Calculated volume per atom and elastic constant C33 of crystals of space group R3

For 7 crystals of space group R3, the volume per atom and elastic constant C33 were calculated with PET-OMAD-S in UPET and are given in the table.

| crystal | volume per atom (Å³) | C33 (GPa) |
|---|---|---|
| Al6SbAs4P | 23.353 | 135.39 |
| Mg2HfGeSe6 | 22.985 | 84.38 |
| Hf3Ge3N8 | 13.204 | 276.31 |
| Co3PtSi4 | 11.439 | 363.51 |
| Co3PdSi4 | 11.333 | 352.16 |
| Na2TiMoO6 | 11.294 | 184.51 |
| Co3NiSi4 | 10.647 | 369.29 |

The elastic constant C33 tends to fall as the volume per atom rises across the table. Co3PtSi4 has a larger volume per atom than Na2TiMoO6, 11.439 Å³ against 11.294 Å³. Its elastic constant C33 is nevertheless higher, 363.51 GPa against 184.51 GPa. The volume per atom is almost equal for Co3PdSi4 and Na2TiMoO6, at 11.333 Å³ and 11.294 Å³. Their elastic constants C33 differ clearly, at 352.16 GPa and 184.51 GPa.